## Calculated minimum direct gaps for crystals that contain hydrogen

The minimum direct gaps given here for 9 crystals that contain hydrogen were obtained by calculation, using PBE as implemented in FLEUR. The crystal structures had been relaxed with PBEsol before these calculations were made. The mean atomic mass in the table is not a result of the calculations. It follows directly from the chemical formula.

```
crystal    structure  mean atomic mass (u)  minimum direct gap (eV)
Li3AlH6          R-3                  5.38                      3.9
BeH2          rutile                  3.68                      4.5
CaMg3H8         Immm                 10.09                      3.4
Ba2OsH6        Fm-3m                 52.33                      2.3
Mg2OsH6        Fm-3m                 27.21                      3.4
Ca2OsH6        Fm-3m                 30.71                      2.7
Sr2OsH6        Fm-3m                 41.28                      2.5
LiHF2           R-3m                 11.49                      8.5
Rb2MgZnH6      Fm-3m                 26.67                      0.9
```

LiHF2 has the largest minimum direct gap in this set, 8.5 eV, while Rb2MgZnH6 has the smallest, 0.9 eV. There is a tendency, with some exceptions, for the minimum direct gap to be smaller in crystals where the mean atomic mass is higher. Not every pair follows the trend. Ca2OsH6, whose mean atomic mass is higher than that of Rb2MgZnH6 (30.71 u versus 26.67 u), has a minimum direct gap of 2.7 eV, which is larger than the 0.9 eV found for Rb2MgZnH6. Likewise, LiHF2 has a higher mean atomic mass than Li3AlH6 (11.49 u and 5.38 u), yet the minimum direct gap of LiHF2 (8.5 eV) is larger than the minimum direct gap of Li3AlH6 (3.9 eV). Consider Mg2OsH6 3.4 eV, Ca2OsH6 2.7 eV, Sr2OsH6 2.5 eV, Ba2OsH6 2.3 eV. Here a single element moves down its group, and the minimum direct gap goes down with every step.